**Crystals of space group P3m1 compared by volume per atom and minimum optical phonon frequency**

Below are volume per atom and minimum optical phonon frequency for 14 crystals of space group P3m1. All values come from PBEsol calculations run in Quantum ESPRESSO 7.5.

```
crystal     volume per atom (Å³)  min. optical phonon at Γ (cm⁻¹)
ScBN2                       9.96                           168.46
TaRuCN                     10.47                           120.29
YScInN3                    12.63                           104.11
Mg2SeS                     24.26                            69.56
YAgS2                      22.30                            66.41
ScIn3N4                    15.05                            65.38
GeC                        11.89                            56.97
GaIn2As2P                  25.42                            43.63
ZnBeCdTe3                  27.96                            30.37
Cd4TeS3                    27.00                            24.34
ZnCdHgTe3                  32.28                            21.47
Hg4Se3S                    28.06                            19.13
CdPbTe2                    39.51                            12.55
Al2Sb2AsP3                 24.96                           −42.78
```

Minimum optical phonon frequency and volume per atom mostly change in opposite directions, with higher minimum optical phonon frequencies going along with smaller volumes per atom. Compare Mg2SeS and GeC. With 69.56 cm⁻¹, the minimum optical phonon frequency of Mg2SeS is higher than the 56.97 cm⁻¹ of GeC, yet its volume per atom, 24.26 Å³, is larger than 11.89 Å³.

The tendency likewise fails for ZnBeCdTe3 and Al2Sb2AsP3. With 30.37 cm⁻¹ against −42.78 cm⁻¹, ZnBeCdTe3 has the higher minimum optical phonon frequency, while its volume per atom (27.96 Å³) is larger than that of Al2Sb2AsP3 (24.96 Å³). CdPbTe2 has the largest volume per atom in the table (39.51 Å³), and ScBN2 has the smallest volume per atom (9.96 Å³). The mean volume per atom is 12.03 Å³ among the 4 crystals that contain nitrogen and 26.36 Å³ among the others.

Any negative value among the phonon frequencies marks an imaginary mode, which indicates that the structure is not stable in this arrangement.